Calculations with PBE in CP2K 2026.2 were carried out for 20 point defects in crystals that contain germanium. The table lists the resulting change in volume per atom, density of states near the Fermi level and distance to the site's neighbours.

| crystal | crystal structure | defect | change in volume (%) | DOS within 0.4 eV of the Fermi level (states/eV per atom) | mean distance to neighbours (Å) |
|---|---|---|---|---|---|
| Si3Ge4Sn | R3m | Al-doped, cell of 32 atoms | -1.660 | 0.089 | 2.47 |
| Ge2Sn | P3m1 | Si-doped, cell of 24 atoms | -0.611 | 0.092 | 2.63 |
| Si2GeC | Pmn2_1 | 12.5% P | 4.168 | 0.106 | 2.30 |
| Si3Ge3Sn4 | Imm2 | 12.5% Al | -2.263 | 0.110 | 2.60 |
| Si2Ge3Pb | Cm | 12.5% Al | 0.402 | 0.147 | 2.50 |
| Ge3C | P-4m2 | 16.7% Ga | -0.112 | 0.149 | 2.11 |
| Ge4Sn | C2/m | 6.25% P | 0.016 | 0.151 | 2.53 |
| Si2Ge3Sn5 | Cm | 16.7% Al | 0.040 | 0.163 | 2.60 |
| Ge7Pb | P3m1 | P-doped, cell of 32 atoms | -0.128 | 0.204 | 2.50 |
| Si2GeSn | R3m | 25% Sb, −2.4% biaxial strain in the (0001) plane | 1.821 | 0.214 | 2.81 |
| Pt2Ir2Si3Ge | Pm | 16.7% As | 1.607 | 0.215 | 2.66 |
| Ge | Ia-3 | Si-doped, cell of 32 atoms | -0.630 | 0.220 | 2.47 |
| Mo4Si3Ge5 | Pm | 20% As | 0.298 | 0.234 | 2.81 |
| WGe2 | I4/mmm | 11.1% Ta | 0.680 | 0.308 | 2.76 |
| Pd4SiGe3 | P2_1/m | 12.5% Au | 2.006 | 0.324 | 2.83 |
| HfTiSi2Ge2 | F222 | 16.7% W | -1.575 | 0.330 | 2.77 |
| Ge7C | P3m1 | 14.3% Bi | 12.312 | 0.335 | 2.79 |
| SiGe2Sn | P3m1 | 25% As, +2% biaxial strain in the (0001) plane | 2.457 | 0.362 | 2.69 |
| TiSiGe | P2 | 25% Sc | 3.753 | 0.446 | 2.95 |
| HfGe2 | Cmcm | 25% Bi | 15.827 | 0.487 | 3.04 |

The density of states near the Fermi level ranged from 0.089 states/eV per atom for Al-doped Si3Ge4Sn to 0.487 states/eV per atom for HfGe2 with 25% Bi. In most cases, the crystals with the higher density of states near the Fermi level also showed the larger distance to the site's neighbours. The trend did not hold for Si-doped Ge compared with Si-doped Ge2Sn. Although Si-doped Ge had the higher density of states near the Fermi level (0.220 states/eV per atom versus 0.092 states/eV per atom), its distance to the site's neighbours (2.47 Å) was smaller than that of Si-doped Ge2Sn (2.63 Å).